Point defects in crystals that contain oxygen: change in volume per atom, substitution energy and distance to the site's neighbours

The change in volume per atom, substitution energy and distance to the site's neighbours below were calculated for 7 point defects in crystals that contain oxygen with rev-vdW-DF2, using VASP 6.6.1.

| crystal | crystal structure | defect | change in volume (%) | substitution energy (eV) | mean distance to neighbours (Å) |
|---|---|---|---|---|---|
| WMoO4 | P-6m2 | Cr-doped, +2% biaxial strain in the (0001) plane, cell of 24 atoms | -0.816 | 0.84 | 2.0291 |
| Mg2CdSnO4 | Pm | Ag-doped, cell of 32 atoms | 1.734 | 4.84 | 2.5087 |
| CuSn3O4 | P4mm | Ag-doped, cell of 32 atoms | -3.058 | 2.47 | 2.4651 |
| CdH2O2 | P-3m1 | In-doped, +1% biaxial strain in the (0001) plane, cell of 30 atoms | 1.284 | -0.04 | 2.2355 |
| MnH2O2 | C2/m | Cu-doped, cell of 30 atoms | -1.447 | 1.64 | 2.2020 |
| SnO | P4/nmm | In-doped, cell of 32 atoms | -1.475 | 0.47 | 2.3472 |
| MoO3 | P2_1/m | Ta-doped, cell of 32 atoms | 0.477 | -0.64 | 1.9258 |

The largest distance to the site's neighbours belongs to Ag-doped Mg2CdSnO4 at 2.5087 Å, the smallest distance to the site's neighbours to Ta-doped MoO3 at 1.9258 Å. Where the distance to the site's neighbours is larger, the substitution energy is usually higher too. Not all crystals follow this. In-doped CdH2O2 has a larger distance to the site's neighbours than Cr-doped WMoO4 (2.2355 Å against 2.0291 Å) but a lower substitution energy (-0.04 eV against 0.84 eV). The defects are neutral, and their energies are for atoms exchanged with the pure elements.